Using GPAW 26.7.0 with MS2, I obtained the Fermi velocity and density of states near the Fermi level of 15 crystals with the rock-salt structure, listed in the table below. Before these calculations, I relaxed all structures with PBE. Unlike the other columns, the mean atomic mass was not calculated but obtained from the formula.

```
crystal  mean Fermi velocity (×10⁵ m/s)  mean atomic mass (u)  DOS within 0.2 eV of the Fermi level (states/eV per atom)
CoO                                 1.2                    37                                                       2.21
VH                                  2.7                    26                                                       0.80
VN                                  4.4                    32                                                       0.82
CuO                                 4.6                    40                                                       0.75
VC                                  4.9                    31                                                       0.54
LaTe                                6.8                   133                                                       0.67
ScSe                                6.8                    62                                                       0.59
LaS                                 7.3                    85                                                       0.55
TiN                                 7.4                    31                                                       0.41
BiS                                 8.1                   121                                                       0.74
NbN                                 8.9                    53                                                       0.43
PtSi                                9.5                   112                                                       0.42
ZrN                                10.2                    53                                                       0.33
HfN                                10.9                    96                                                       0.31
AsS                                11.7                    53                                                       0.65
```

Looking at the Fermi velocities and densities of states near the Fermi level together, a higher Fermi velocity is mostly accompanied by a lower density of states near the Fermi level. The tendency does not hold for AsS and TiN. The Fermi velocity of AsS is higher (11.7 ×10⁵ m/s, against 7.4 ×10⁵ m/s for TiN). Its density of states near the Fermi level is higher (0.65 states/eV per atom, against 0.41 states/eV per atom). Replacing one element by the elements below it in the same group lowers the density of states near the Fermi level at every step, as the series TiN 0.41 states/eV per atom, ZrN 0.33 states/eV per atom, HfN 0.31 states/eV per atom shows. CoO has the highest density of states near the Fermi level in the table, at 2.21 states/eV per atom, while the lowest density of states near the Fermi level, 0.31 states/eV per atom, belongs to HfN.